Calculated density, formation energy and mean nearest-neighbour distance of crystals that contain nitrogen

The density, formation energy and mean nearest-neighbour distance of the 10 crystals that contain nitrogen in the following table are calculated values, obtained with SevenNet-0 as implemented in SevenNet 0.13.0. The mean atomic mass is fixed by the formula of each crystal and is therefore not a calculated quantity.

```
crystal      structure  density (g/cm³)  mean atomic mass (u)  formation energy (eV/atom)  mean nearest-neighbour distance (Å)
ScAlB2N4          P3m1             3.45                  18.7                       −0.91                                 1.67
MgSc4ZnN4F4      F-43m             3.53                  28.7                       −2.13                                 2.07
YAl7N8            Cmmm             4.37                  24.4                       −1.17                                 2.00
TiVN2           P4/mmm             5.71                  31.7                       −1.39                                 2.07
Ag6AsNO8           P23             6.21                  54.0                       −0.32                                 1.88
ZnIn6SiN8         P3m1             6.32                  55.9                       −0.10                                 2.00
GaIn3N4             Cc             6.54                  58.8                       −0.06                                 2.07
TiMoN2            Pmm2             7.13                  43.0                       −1.01                                 2.15
FeMo3N4           P2/m             8.35                  50.0                       −0.40                                 2.15
Ta5N6         P6_3/mcm            13.29                  89.9                       −1.18                                 2.16
```

There is a general tendency for the density to be higher in crystals whose mean nearest-neighbour distance is larger. The tendency does not hold for every pair. MgSc4ZnN4F4 has the larger mean nearest-neighbour distance (2.07 Å against 1.88 Å for Ag6AsNO8), yet its density of 3.53 g/cm³ is lower than that of Ag6AsNO8, at 6.21 g/cm³. FeMo3N4 and Ta5N6 have nearly the same mean nearest-neighbour distance, 2.15 Å and 2.16 Å, but clearly different values of the density, 8.35 g/cm³ and 13.29 g/cm³. Of all the crystals in the table, Ta5N6 shows the largest mean nearest-neighbour distance (2.16 Å) and ScAlB2N4 the smallest (1.67 Å).